This exercise uses 18 silicon vacancies. Their defect formation energy and density of states near the Fermi level come from calculations with r2SCAN in GPAW 26.7.0.

```
crystal     crystal structure                                                           defect  defect formation energy (eV)  DOS within 0.4 eV of the Fermi level (states/eV per atom)
Si7C                     Amm2                       Si vacancy (site 2 of 5), cell of 31 atoms                         1.915                                                        0.1
SiGe                     C2/c                                     Si vacancy, cell of 31 atoms                         2.001                                                        0.2
Si4Ge3Sn                 P3m1                      Si vacancy (next to 4 Si), cell of 31 atoms                         2.785                                                        0.2
Si3C                    P-4m2                       Si vacancy (next to 2 C), cell of 31 atoms                         1.339                                                        0.2
TaSi4C5                  P3m1                       Si vacancy (site 2 of 4), cell of 39 atoms                         5.288                                                        0.2
CaSi2                    R-3m                       Si vacancy (site 2 of 2), cell of 23 atoms                         1.872                                                        0.2
Si4GePb                  P3m1                       Si vacancy (site 1 of 4), cell of 23 atoms                         2.498                                                        0.2
NbSi3C4                  P3m1                       Si vacancy (site 3 of 3), cell of 31 atoms                         6.022                                                        0.3
HfTi2TaSi8                 Pm                       Si vacancy (site 2 of 8), cell of 23 atoms                         0.125                                                        0.3
TaAlSiC                   R3m                                     Si vacancy, cell of 27 atoms                         1.473                                                        0.3
TaSiC2                   P3m1                                     Si vacancy, cell of 35 atoms                         2.964                                                        0.3
TaWSi4                   Cmmm        Si vacancy (next to 5 Si, 3 Ta and 2 W), cell of 35 atoms                         2.978                                                        0.3
WSi2                   I4/mmm                                     Si vacancy, cell of 26 atoms                         2.636                                                        0.3
W3Si5Ge                  Fmm2        Si vacancy (next to 3 Ge, 2 Si and 5 W), cell of 26 atoms                         2.127                                                        0.3
W2MoSi6                  C2/m        Si vacancy (next to 3 Mo, 5 Si and 2 W), cell of 26 atoms                         2.767                                                        0.3
W2MoSi4Ge2               Fmm2  Si vacancy (next to 2 Ge, 3 Mo, 3 Si and 2 W), cell of 26 atoms                         2.437                                                        0.3
W3MoSi7Ge                  Pm                       Si vacancy (site 2 of 7), cell of 23 atoms                         2.702                                                        0.4
HfTaSi2                P4/mmm             Si vacancy (next to 4 Hf and 2 Ta), cell of 31 atoms                         1.726                                                        0.4
```

Is the defect formation energy related to the density of states near the Fermi level here? The table shows no clear link. The Si vacancy in NbSi3C4 has the highest defect formation energy in the table, 6.022 eV. The lowest defect formation energy belongs to the Si vacancy in HfTi2TaSi8, with 0.125 eV. Each defect is neutral. Its energy assumes that atoms are exchanged with the pure elements.